**Calculated mean nearest-neighbour distance and minimum direct gap of crystals of space group R-3m that contain selenium**

The mean nearest-neighbour distance and minimum direct gap given here for 9 crystals of space group R-3m that contain selenium were calculated, with r2SCAN+rVV10 as the method and the unnamed code as the code.

```
crystal	mean nearest-neighbour distance (Å)	minimum direct gap (eV)
Pb5Te3Se2	3.1595	0.767
Pb2TeSe	3.1236	0.799
Bi2Te2Se	3.0533	0.511
Pb2SeS	3.0018	0.576
Bi2TeSe2	2.9434	0.963
Sb2TeSe2	2.8771	0.557
Sc2Te2Se	2.8264	1.285
MgSc2Se4	2.5431	2.188
MgAl2Se4	2.3922	1.744
```

Of all entries, Pb5Te3Se2 has the largest mean nearest-neighbour distance (3.1595 Å), while MgAl2Se4 has the smallest (2.3922 Å). As a rule, the mean nearest-neighbour distance tends to be smaller where the minimum direct gap is larger. An example that does not fit is Pb2TeSe, whose minimum direct gap (0.799 eV) is larger than that of Sb2TeSe2 (0.557 eV), although its mean nearest-neighbour distance (3.1236 Å) is larger than that of Sb2TeSe2 (2.8771 Å).